The table that follows reports the maximum atomic spin moment, density of states near the Fermi level and work function of 8 films that contain vanadium, each calculated with PBE in GPAW 26.7.0. All structures had previously been relaxed with PBEsol, a different method from the one used for the properties.

```
crystal             crystal structure                    film  max. spin moment of an atom (μB)  DOS within 0.2 eV of the Fermi level (states/eV per atom)  work function (eV)
VSe(10-10)                  NiAs type                  15.8 Å                             1.845                                                      0.983                4.52
VGeSn(010)                       Fdd2                  11.2 Å                             1.611                                                      0.892                4.24
Ta2VN3(10-10)                       –   8 Å, V at the surface                             1.203                                                      0.617                3.21
V2Ni3Pt3Si3Ge(110)                  –   7 Å, V at the surface                             1.093                                                      0.803                4.72
V2Mo3Si10(100)                      –   8 Å, V at the surface                             1.019                                                      0.611                4.63
V2W5Si5Ge3(100)                     –   8 Å, V at the surface                             0.991                                                      0.679                4.46
V2PtIr(110)                         –  8 Å, Pt at the surface                             0.630                                                      1.256                4.76
VC(11-20)                     WC type                   9.8 Å                             0.327                                                      0.695                3.83
```

Of all the entries, VSe(10-10) reaches the largest maximum atomic spin moment, 1.845 μB, whereas VC(11-20) shows the smallest, 0.327 μB. Within this table, the maximum atomic spin moment and the density of states near the Fermi level show no clear relation to each other.